# Computed minimum direct gap and mean nearest-neighbour distance for crystals of space group Fm-3m

Listed here are 9 crystals of space group Fm-3m together with their minimum direct gap and mean nearest-neighbour distance, which were computed with PBEsol using Quantum ESPRESSO.

| crystal | minimum direct gap (eV) | mean nearest-neighbour distance (Å) |
|---|---|---|
| Rb2NaInF6 | 5.484 | 2.29 |
| Sr2TaInO6 | 4.296 | 2.17 |
| Cs3ScCl6 | 4.162 | 2.85 |
| Rb3ScCl6 | 4.136 | 2.80 |
| K3ScCl6 | 4.088 | 2.76 |
| LaYGa2O6 | 2.968 | 2.07 |
| Cs2AgBiCl6 | 2.654 | 2.87 |
| Na2ScAuF6 | 1.169 | 2.25 |
| Sr2AlBiO6 | 0.207 | 2.10 |

No consistent pattern links the mean nearest-neighbour distance to the minimum direct gap among the crystals listed.